# Table of mean nearest-neighbour distance, density and formation energy: crystals of four elements

Each row below is one of 16 crystals of four elements, with its mean nearest-neighbour distance, density and formation energy as calculated by MACE 0.3.16 using MACE-MPA-0+D3(BJ).

| crystal | structure | mean nearest-neighbour distance (Å) | density (g/cm³) | formation energy (eV/atom) |
|---|---|---|---|---|
| SbAsTeSe2 | R3m | 2.786 | 6.2 | -0.14 |
| TiSn3Se3S5 | Pm | 2.555 | 5.0 | -0.67 |
| ZnBeHgTe3 | Cm | 2.539 | 6.5 | -0.23 |
| Al2Ga2SbAs3 | Cmm2 | 2.484 | 4.6 | -0.28 |
| MgZnCd2S4 | Cm | 2.411 | 4.0 | -0.92 |
| BaSrZr2O6 | I4mm | 2.237 | 5.6 | -3.45 |
| Sr2SnPbO6 | Fm-3m | 2.233 | 6.8 | -2.16 |
| Ba2LaSbO6 | C2/m | 2.200 | 6.4 | -2.88 |
| Sn4BiSb3O14 | R-3m | 2.129 | 7.2 | -1.67 |
| RbLaAu4O8 | I-4 | 2.112 | 9.2 | -1.11 |
| LaAl2BiO6 | R32 | 2.019 | 7.5 | -2.94 |
| MgGa4CdO8 | F-43m | 2.013 | 5.8 | -2.10 |
| LaY3Al4O12 | Im-3m | 2.008 | 5.7 | -3.49 |
| LuScTa2O8 | P2 | 1.966 | 8.1 | -3.46 |
| ScAlCu2O4 | C2/m | 1.883 | 4.8 | -2.32 |
| Al5GaIn2O12 | P1 | 1.829 | 4.8 | -2.68 |

As a rule of thumb for this set, the higher the formation energy, the larger the mean nearest-neighbour distance, with some exceptions. The trend does not hold for MgGa4CdO8 and BaSrZr2O6. MgGa4CdO8 has a higher formation energy than BaSrZr2O6 (-2.10 eV/atom and -3.45 eV/atom). Its mean nearest-neighbour distance of 2.013 Å is still smaller than the 2.237 Å of BaSrZr2O6.